# Density of states near the Fermi level and change in volume per atom of point defects in crystals that contain titanium

The density of states near the Fermi level and change in volume per atom listed here for 16 point defects in crystals that contain titanium are calculated values. We obtained them with LDA in CP2K 2026.2.

| crystal | crystal structure | defect | DOS within 0.4 eV of the Fermi level (states/eV per atom) | change in volume (%) |
|---|---|---|---|---|
| TiMoSi2 | Pmn2_1 | 25% Zr | 0.562 | 2.743 |
| TiS2 | CdI2 type | 25% Sc, +3% biaxial strain in the (0001) plane | 0.234 | -0.130 |
| Ti3Pb | P6_3/mmc | 16.7% Mg, +1.2% biaxial strain in the (0001) plane | 1.255 | -0.113 |
| Ti2AlN | P6_3/mmc | 25% Zn | 0.434 | -0.269 |
| TiCrP | P-62m | 16.7% As | 0.590 | 1.927 |
| ZrTiSe4 | P2/m | 25% Bi, −1.5% biaxial strain in the (100) plane | 0.532 | 7.228 |
| Ti2SbP | P6_3/mmc | 25% Cd | 0.569 | 0.389 |
| TiMoSe2S2 | P3m1 | Cl-doped, cell of 24 atoms | 0.336 | 0.557 |
| Ti2Si3Ge | C222 | 16.7% Ga | 0.435 | 1.779 |
| Ti2SeS | Imm2 | 25% Te | 0.368 | 3.572 |
| ZrTiSi2 | Pmn2_1 | 25% Ge | 0.353 | 1.519 |
| Ti2SiGe | C2/m | 25% As | 0.593 | 2.154 |
| ZrTiN2 | Cmmm | 12.5% Sn | 0.371 | 2.001 |
| TiCo2 | cubic Laves | 25% Sc | 1.286 | 2.088 |
| TiH2 | I4/mmm | 6.25% O | 0.417 | 3.553 |
| Ti2N | I4_1/amd | 25% C | 0.496 | 1.385 |

Knowing the density of states near the Fermi level of a crystal in this table tells you little about its change in volume per atom. If you separate the 3 crystals that contain sulfur from the others, their mean density of states near the Fermi level is 0.313 states/eV per atom, against 0.607 states/eV per atom for the remainder.